Table of density and mean nearest-neighbour distance, crystals that contain antimony

The table lists 9 crystals that contain antimony with their density and mean nearest-neighbour distance, calculated with r2SCAN in VASP.

\begin{tabular}{lrr}
\hline
crystal & density (g/cm³) & mean nearest-neighbour distance (Å) \\
\hline
RbSb2 (C2/m) & 4.388 & 3.1768 \\
Mg14ZnSb (P-6m2) & 2.512 & 3.0850 \\
Al3Ga2Sb5 (I-4m2) & 4.698 & 2.6681 \\
GaIn2Sb3 (Pm) & 5.560 & 2.7383 \\
InSbTe2 (R-3m) & 6.362 & 3.1521 \\
K2NbSbO6 (Pmm2) & 5.103 & 2.1242 \\
SbS (NiAs type) & 5.655 & 2.8880 \\
Al6SbAs2P3 (Pm) & 3.222 & 2.4087 \\
CdSnBiSb (I2\_12\_12\_1) & 6.387 & 2.8516 \\
\hline
\end{tabular}

The mean nearest-neighbour distance ranges from 2.1242 Å for K2NbSbO6 to 3.1768 Å for RbSb2. The density does not follow the mean nearest-neighbour distance in any clear way here. For RbSb2 and InSbTe2, the mean nearest-neighbour distances nearly coincide at 3.1768 Å and 3.1521 Å, whereas the density is 4.388 g/cm³ for RbSb2 and 6.362 g/cm³ for InSbTe2.